Below are 10 antimony vacancies, each with its maximum shift of a host atom, outward shift of the neighbours and defect formation energy as calculated with PBEsol in VASP 6.6.1.

| crystal | crystal structure | defect | max. shift of a host atom (Å) | mean outward shift of neighbours (Å) | defect formation energy (eV) |
|---|---|---|---|---|---|
| NbFeSb | half-Heusler | Sb vacancy, cell of 23 atoms | 0.0 | 0.0 | 6.1 |
| La2Sb | I4/mmm | Sb vacancy, cell of 29 atoms | 0.1 | 0.0 | 4.3 |
| Al2GaSb3 | P3m1 | Sb vacancy (next to 4 Al), cell of 23 atoms | 0.7 | -0.3 | 3.2 |
| Al3SbAsP | Cm | Sb vacancy, cell of 35 atoms | 0.6 | -0.2 | 3.1 |
| InAlSb2 | R3m | Sb vacancy (next to 3 Al and 1 In), cell of 27 atoms | 3.0 | -0.7 | 3.0 |
| Al3Ga2Sb4P | R3m | Sb vacancy (next to 1 Al and 3 Ga), cell of 29 atoms | 0.8 | -0.6 | 2.7 |
| Hf2GaSb3 | P-4m2 | Sb vacancy (8-fold site), cell of 23 atoms | 0.2 | -0.1 | 2.4 |
| In3Sb2As | P3m1 | Sb vacancy (site 1 of 2), cell of 23 atoms | 0.5 | -0.2 | 2.0 |
| Ga3SbAsP | Imm2 | Sb vacancy, cell of 29 atoms | 0.7 | -0.5 | 1.7 |
| Mg3Sb2P4 | P-43m | Sb vacancy (site 1 of 2), cell of 35 atoms | 0.1 | 0.0 | -0.6 |

The highest defect formation energy belongs to the Sb vacancy in NbFeSb (6.1 eV), the lowest to the Sb vacancy in Mg3Sb2P4 (-0.6 eV). Across these crystals, knowing the defect formation energy tells little about the outward shift of the neighbours.

The defect energies refer to neutral defects, with atoms exchanged with the pure elements.